The following 10 crystals that contain rubidium are shown with densities. The calculations used PBE and were run in VASP. The mean atomic mass is fixed by the formula. It is not an output of the calculations.

| crystal | density (g/cm³) | mean atomic mass (u) |
|---|---|---|
| RbAg4 (P-62m) | 4.8 | 103.39 |
| Rb2AlAuBr6 (Fm-3m) | 4.6 | 87.43 |
| Rb2Hg (P4/mmm) | 3.4 | 123.84 |
| RbLa2Cl2 (P-3m1) | 3.3 | 86.84 |
| RbKF2 (R-3m) | 3.1 | 40.64 |
| Rb4BaSe3 (P-6m2) | 3.0 | 89.51 |
| RbSi6 (Im-3m) | 2.7 | 36.28 |
| RbNaP3 (P6_3/mmc) | 2.5 | 40.28 |
| Rb4Br3 (Pm-3m) | 2.5 | 83.08 |
| Rb3H2 (R-3c) | 2.3 | 51.68 |

The density ranges from 2.3 g/cm³ for Rb3H2 to 4.8 g/cm³ for RbAg4. In general, the higher the density, the higher the mean atomic mass. An exception is RbSi6. It has a higher density than Rb3H2 (2.7 g/cm³ and 2.3 g/cm³), yet a lower mean atomic mass (36.28 u and 51.68 u). Density is mean atomic mass over volume per atom. The atoms of Rb3H2 are heavier than those of RbSi6. But the volume per atom is 36.9 Å³, against 22.5 Å³. So Rb3H2 is the less dense of the two.

The volumes here come from PBE. They are usually slightly larger than measured, and the densities slightly lower.